The table lists the Debye temperature and mean nearest-neighbour distance of 15 crystals of space group Pm-3m, calculated with PBEsol in Quantum ESPRESSO.

| crystal | elastic Debye temperature (K) | mean nearest-neighbour distance (Å) |
|---|---|---|
| CsNa3I4 | 127.61 | 3.45 |
| Sr4SeS3 | 315.67 | 3.01 |
| Pb4SeS3 | 221.97 | 2.98 |
| KAg3Br4 | 158.74 | 2.93 |
| Mg3PbSe4 | 301.77 | 2.84 |
| Ba3MgO4 | 348.69 | 2.67 |
| Li3AgCl4 | 295.32 | 2.62 |
| Li4BrCl3 | 373.49 | 2.58 |
| Sc3PbB | 419.07 | 2.50 |
| KNa3F4 | 419.72 | 2.44 |
| Sc3InN4 | 736.49 | 2.26 |
| HfNb3C4 | 702.92 | 2.24 |
| Ti3AlC | 687.67 | 2.24 |
| Ti3NbN4 | 884.73 | 2.13 |
| Ti3NbH8 | 247.32 | 1.90 |

In most pairs, the crystal with the larger mean nearest-neighbour distance has the lower Debye temperature. The tendency fails for Sc3PbB and Ti3NbH8. Although Sc3PbB has the larger mean nearest-neighbour distance, 2.50 Å against 1.90 Å, its Debye temperature of 419.07 K is higher than the 247.32 K of Ti3NbH8.

The Debye temperature ranges from 127.61 K for CsNa3I4 to 884.73 K for Ti3NbN4. For the rest of the table the mean Debye temperature is 367.18 K, compared with 611.66 K for the 3 crystals that contain niobium.